## Record of change in volume per atom and distance to the site's neighbours for point defects in crystals that contain silicon

Below: change in volume per atom and distance to the site's neighbours for 11 point defects in crystals that contain silicon, as calculated with PET-MAD-S 1.6 in UPET 0.3.1.

| crystal | crystal structure | defect | change in volume (%) | mean distance to neighbours (Å) |
|---|---|---|---|---|
| CsLaSi4 | C222_1 | 12.5% K | −0.865 | 3.712 |
| SiGeSn2 | P-4m2 | 12.5% Sb | 1.558 | 2.842 |
| Ti4Si3Ge | P2/m | 16.7% Al, −1% biaxial strain in the (001) plane | 0.874 | 2.788 |
| TaSi2 | P6_222 | 11.1% Hf | 1.253 | 2.728 |
| Pt2MoSi3 | Pmc2_1 | Au-doped, cell of 24 atoms | 0.636 | 2.539 |
| SiGe2 | P3m1 | 25% Ga | 1.280 | 2.446 |
| CoSi2 | fluorite | Fe-doped, cell of 24 atoms | 0.270 | 2.297 |
| Si4SnC5 | I-4m2 | Bi-doped, cell of 50 atoms | 0.640 | 2.198 |
| SiGe5N8 | I-4 | 12.5% S | 9.114 | 2.178 |
| TiSiC2 | P6_3mc | V-doped, cell of 32 atoms | −0.851 | 1.930 |
| LuNbSi2O8 | I-4m2 | Ge-doped, cell of 48 atoms | 0.912 | 1.739 |

Comparing the change in volume per atom with the distance to the site's neighbours gave no clear pattern for this set. The distance to the site's neighbours of CsLaSi4 with 12.5% K (3.712 Å) differed clearly from that of V-doped TiSiC2 (1.930 Å), even though their change in volume per atom was nearly equal (−0.865 % and −0.851 %).